Results for crystals that contain germanium: densities of states near the Fermi level

We calculated the densities of states near the Fermi level of 13 crystals that contain germanium with r2SCAN+rVV10. The runs were done in VASP. The table below collects the results. All structures had been relaxed with PBEsol before these calculations. Unlike the other columns, the mean atomic mass comes from the formula.

```
crystal,DOS within 0.2 eV of the Fermi level (states/eV per atom),mean atomic mass (u)
SrAlGe (P-6m2),0.37,62.4
Ti3Co3SiGe2 (P-6),0.70,54.9
IrRuSiGe (Pmn2_1),0.26,98.5
RuGe2 (fluorite),0.78,82.1
Ti2Ga2GeSn (P4mm),0.58,71.1
La3Ge7 (Cmmm),0.46,92.5
TiMoSi2Ge2 (C2),0.40,57.5
LuNi2GeB2 (I4/mmm),0.33,64.4
TaGaGeC (P3m1),0.35,83.8
Ni3RuSiGe3 (Pm),0.23,65.4
CoCuSiGe (Pmc2_1),0.29,55.8
GePb3C2 (P3m1),0.20,119.7
Co4GeSn (P-6m2),1.01,71.2
```

At 1.01 states/eV per atom, Co4GeSn shows the highest density of states near the Fermi level of the set. GePb3C2 shows the lowest, with 0.20 states/eV per atom. In this set, the density of states near the Fermi level does not follow the mean atomic mass in any clear way.

For the 3 crystals that contain cobalt, the density of states near the Fermi level averages 0.67 states/eV per atom. For the others, it averages 0.40 states/eV per atom. The mean atomic mass barely separates Ti2Ga2GeSn (71.1 u) from Co4GeSn (71.2 u). The density of states near the Fermi level does, with 0.58 states/eV per atom against 1.01 states/eV per atom.